For 11 point defects in crystals that contain oxygen, the substitution energy and density of states near the Fermi level were calculated with PBEsol using VASP 6.6.1. The results are collected in the following table.

| crystal | crystal structure | defect | substitution energy (eV) | DOS within 0.4 eV of the Fermi level (states/eV per atom) |
|---|---|---|---|---|
| InSnO4 | I-4m2 | Ge-doped, cell of 30 atoms | -0.034 | 0.965 |
| OsO2 | P4_2/mnm | V-doped, cell of 24 atoms | -3.885 | 0.715 |
| Zr3O | R-3c | B-doped, cell of 32 atoms | 5.464 | 0.696 |
| Cr2NiO4 | spinel | Au-doped, cell of 28 atoms | 2.268 | 0.477 |
| HfWO4 | Cmmm | In-doped, cell of 24 atoms | -1.564 | 0.451 |
| IrO2 | P4_2/mnm | N-doped, cell of 24 atoms | 1.711 | 0.446 |
| La2MgCoO6 | R-3 | Rh-doped, cell of 40 atoms | 0.659 | 0.417 |
| Al2NiO4 | spinel | Sb-doped, cell of 28 atoms | 0.659 | 0.317 |
| MnCuO2 | C2/m | Mg-doped, cell of 36 atoms | -2.893 | 0.298 |
| ReW2O9 | Cmmm | P-doped, cell of 24 atoms | 4.302 | 0.076 |
| K2TiWO6 | Amm2 | Cl-doped, cell of 30 atoms | 1.916 | 0.037 |

At the two ends of the range in substitution energy are V-doped OsO2, with -3.885 eV, and B-doped Zr3O, with 5.464 eV. No clear relation between the density of states near the Fermi level and the substitution energy can be seen in this table. Defect energies are stated for neutral defects, with atoms exchanged with the pure elements.